**Results for crystals that contain molybdenum: density of states near the Fermi level and Fermi velocity**

This table collects calculated density of states near the Fermi level and Fermi velocity for 14 crystals that contain molybdenum. The calculations used LDA and were carried out in GPAW. Before the present calculations, each structure was relaxed with PBE. The mean atomic mass is not a calculated result but follows directly from the formula.

```
crystal          DOS within 0.2 eV of the Fermi level (states/eV per atom)  mean atomic mass (u)  mean Fermi velocity (×10⁵ m/s)
NbMoN2 (P-3m1)                                                       0.401                    54                           5.876
WMoN2 (P-3m1)                                                        0.452                    77                           7.188
MoN (NiAs type)                                                      0.492                    55                           6.777
WMoN2 (Pmm2)                                                         0.532                    77                           5.344
TiMoN2 (R-3m)                                                        0.562                    43                           5.283
TiMoN (R3m)                                                          0.582                    53                           3.596
TiMoN2 (P-6m2)                                                       0.610                    43                           2.577
TaNbMo2 (P2/m)                                                       0.681                   116                           5.919
ZrMoCN (P3m1)                                                        0.733                    53                           3.076
TiMoC (R3m)                                                          0.745                    52                           2.554
Ni2Mo (I4/mmm)                                                       0.793                    71                           1.806
RuMo (WC type)                                                       0.932                    99                           4.909
TiMoGe (R3m)                                                         0.980                    72                           2.932
IrMo3 (Pmm2)                                                         1.073                   120                           3.531
```

There is an inverse tendency: where the Fermi velocity is higher, the density of states near the Fermi level is usually lower. One exception is RuMo compared with TiMoN2 (P-6m2). Its Fermi velocity of 4.909 ×10⁵ m/s exceeds the 2.577 ×10⁵ m/s of TiMoN2 (P-6m2), while its density of states near the Fermi level of 0.932 states/eV per atom is higher than the 0.610 states/eV per atom of TiMoN2 (P-6m2).

Despite a similar Fermi velocity of 3.596 ×10⁵ m/s for TiMoN and 3.531 ×10⁵ m/s for IrMo3, the two differ in density of states near the Fermi level: 0.582 states/eV per atom against 1.073 states/eV per atom. The largest and smallest values of Fermi velocity are found for WMoN2 (P-3m1) (7.188 ×10⁵ m/s) and Ni2Mo (1.806 ×10⁵ m/s) respectively. Crystals that contain titanium, 5 in total, average 3.388 ×10⁵ m/s in Fermi velocity, compared with 4.936 ×10⁵ m/s for the remaining ones.